For 9 crystals of space group Pm, the table gives the minimum direct gaps. These are calculated values, obtained with G0W0@PBE in VASP 6.6.1. Before these calculations, the structures were relaxed with a different method, rev-vdW-DF2. Unlike the other columns, the mean atomic mass needs no calculation of this kind, since the formula alone fixes it.

| crystal | minimum direct gap (eV) | mean atomic mass (u) |
|---|---|---|
| Pb4TeSeS2 | 0.8 | 137.4 |
| Ge3SnTeSe3 | 0.8 | 87.6 |
| Ge2Sn2TeSeS2 | 0.9 | 81.7 |
| Ge3SnSe4 | 1.1 | 81.6 |
| Ge2Sn2Se3S | 1.2 | 81.5 |
| Ge3SnSe2S2 | 1.3 | 69.8 |
| Ge3SnS4 | 1.6 | 58.1 |
| W3MoSe3S5 | 1.7 | 87.1 |
| AlBN2 | 4.6 | 16.5 |

As a rule of thumb, a higher mean atomic mass goes with a smaller minimum direct gap in this table, with some exceptions. W3MoSe3S5 and Ge2Sn2Se3S go against this. Although W3MoSe3S5 has the higher mean atomic mass of the two (87.1 u and 81.5 u), its minimum direct gap of 1.7 eV is larger than the 1.2 eV of Ge2Sn2Se3S. If we take the 6 crystals that contain germanium, their minimum direct gap averages 1.2 eV. For the rest of the table the average is 2.4 eV.